# Calculated density and longitudinal speed of sound of crystals of two elements

Values of density and longitudinal speed of sound are given for 17 crystals of two elements. All were calculated with PET-MAD-S 1.6 in UPET.

| crystal | structure | density (g/cm³) | longitudinal speed of sound (km/s) |
|---|---|---|---|
| Na3P | I4/mmm | 2.02 | 5.01 |
| ZnO | rock salt | 6.98 | 6.32 |
| ScZn4 | I4/mmm | 6.41 | 4.28 |
| Mg3P2 | P-3m1 | 2.31 | 6.97 |
| ScC | rock salt | 3.68 | 8.39 |
| ZnS | wurtzite | 4.13 | 5.38 |
| Nb3S4 | P6_3/m | 4.94 | 5.61 |
| AuPt | P4/mmm | 19.75 | 3.34 |
| TaNb | Cmmm | 12.47 | 3.44 |
| NbAl2 | P6/mmm | 5.06 | 6.90 |
| YAl3 | Cu3Au type | 3.67 | 6.36 |
| GaP | zinc blende | 4.13 | 5.91 |
| Au2S | Pn-3m | 9.50 | 2.84 |
| LaTe | wurtzite | 4.83 | 3.15 |
| ZrNi | CsCl type | 7.63 | 4.36 |
| SiSn3 | P-4m2 | 5.11 | 3.90 |
| SrBi3 | Cu3Au type | 9.23 | 2.51 |

The density is highest for AuPt (19.75 g/cm³) and lowest for Na3P (2.02 g/cm³). Where the longitudinal speed of sound is higher, the density is mostly lower. The tendency does not hold in every case. Compare NbAl2 and Na3P: the former has the higher longitudinal speed of sound (6.90 km/s against 5.01 km/s), but its density is higher (5.06 g/cm³ against 2.02 g/cm³). Longitudinal speed of sound: 6.32 km/s (ZnO) against 3.15 km/s (LaTe). Density: 6.98 g/cm³ (ZnO) against 4.83 g/cm³ (LaTe). Here too the longitudinal speed of sound of ZnO is higher and its density is higher, contrary to the tendency. Mean density: 2.82 g/cm³ for the 3 crystals that contain phosphorus, 7.38 g/cm³ for the rest.